Computed effective electron mass and band gap for a set of crystals that contain oxygen

For 11 crystals that contain oxygen, the effective electron mass and band gap were computed with r2SCAN+D3(BJ) using VASP, and the results are collected in the following table. The crystal structures used here had previously been relaxed with PBE+D3(BJ).

| crystal | structure | electron mass (mₑ) | band gap (eV) |
|---|---|---|---|
| Bi3As5O12 | P1 | 1.220 | 3.0 |
| As5P3O12 | P1 | 1.121 | 3.3 |
| ZnSnO2 | P4mm | 0.531 | 1.7 |
| Mg3Ga2Cl2O5 | I4/mmm | 0.473 | 2.4 |
| ZnPb3O4 | P4mm | 0.460 | 1.8 |
| MgSn3O4 | P4mm | 0.430 | 1.1 |
| Ca3Ga2Cl2O5 | I4/mmm | 0.424 | 3.3 |
| MgZnH4O4 | P2/m | 0.393 | 3.7 |
| Sr3Ga2Cl2O5 | I4/mmm | 0.350 | 2.4 |
| Mg3ZnO4 | P4mm | 0.338 | 0.5 |
| Ge2CO2 | I-4m2 | 0.288 | 1.9 |

When the effective electron mass is compared with the band gap across the table, no systematic trend emerges. Descending the group for the exchanged element (Mg3Ga2Cl2O5 0.473 mₑ, Ca3Ga2Cl2O5 0.424 mₑ, Sr3Ga2Cl2O5 0.350 mₑ), each step lowers the effective electron mass.

It cannot be concluded from these calculations that all of the crystals can be prepared, and some of them exist only on paper.